Net spin moment per atom and band gap on the k-point mesh of crystals that contain oxygen

The net spin moment per atom and band gap on the k-point mesh of 12 crystals that contain oxygen were calculated with r2SCAN in VASP 6.6.1 and are gathered in the table that follows. The crystal structures used here had been relaxed beforehand with PBE+U. Gaps under 0.1 eV are given as zero. Unlike the other columns, the mean atomic mass comes from the formula alone and not from the calculations.

```
crystal              net moment per atom (μB)  gap on the k-point mesh (eV)  mean atomic mass (u)
TlNiO2 (P6_3/mmc)                       0.297                           0.0                 73.77
Cs4FeSbO5 (Cm)                          0.455                           0.8                 71.75
Mn2Bi3Sb3O14 (R-3m)                     0.000                           1.2                 60.28
KMnBiO4 (Pna2_1)                        0.429                           0.5                 52.43
SrLaMn4O7 (P2_1)                        0.077                           0.4                 42.94
Cr2Sn2O7 (I4_1/amd)                     0.000                           0.9                 41.22
InCo8O13 (R-3)                          0.955                           0.0                 36.10
Zn3Fe8CoO16 (P-4m2)                     1.319                           0.0                 34.21
KCrAsO4 (Pna2_1)                        0.000                           1.6                 32.86
VMoO5 (P4/n)                            0.000                           1.3                 32.41
Na5MnSbO6 (P-31c)                       0.383                           0.0                 29.82
Mg2Fe2OF6 (Fd-3m)                       0.000                           1.1                 26.39
```

There is a broad tendency for the band gap on the k-point mesh to move opposite to the net spin moment per atom, so that a larger net spin moment per atom mostly comes with a smaller band gap on the k-point mesh. Not every pair follows it, however. For Cs4FeSbO5 the net spin moment per atom is 0.455 μB and for TlNiO2 it is 0.297 μB, so Cs4FeSbO5 has the larger net spin moment per atom, but its band gap on the k-point mesh of 0.8 eV is larger than the 0.0 eV found for TlNiO2.